The table summarizes r2SCAN results from VASP 6.6.1 for the substitution energy and maximum gap near the Fermi level of 10 point defects in crystals that contain zinc.

| crystal | crystal structure | defect | substitution energy (eV) | max. gap near the Fermi level (eV) |
|---|---|---|---|---|
| Cu2ZnSnS4 | Pmn2_1 | In-doped, cell of 32 atoms | 1.284 | 0.25 |
| LiZnP | half-Heusler | Mg-doped, cell of 48 atoms | 2.064 | 1.58 |
| Mg2Zn2HgSe5 | I-4m2 | I-doped, cell of 50 atoms | 1.796 | 1.27 |
| ZnAg2SiS4 | Pc | Se-doped, cell of 32 atoms | 0.333 | 2.16 |
| ZnCu2SiTe4 | I-42m | Ag-doped, cell of 32 atoms | 0.807 | 0.54 |
| ZnO | wurtzite | As-doped, cell of 48 atoms | 3.575 | 1.21 |
| ZnCdSe2 | P3m1 | Te-doped, cell of 32 atoms | 0.756 | 0.97 |
| ZnCdSeS | P3m1 | Br-doped, cell of 36 atoms | 0.879 | 1.16 |
| Zn2GaAgSe4 | I-42m | P-doped, cell of 32 atoms | 1.694 | 1.21 |
| InGaZnO4 | R3m | Ir-doped, cell of 28 atoms | 6.009 | 0.45 |

The maximum gap near the Fermi level spans from 0.25 eV for In-doped Cu2ZnSnS4 up to 2.16 eV for Se-doped ZnAg2SiS4. For these crystals, the substitution energy and the maximum gap near the Fermi level appear to vary independently of each other. The energies below are for neutral defects, where atoms are exchanged with the pure elements.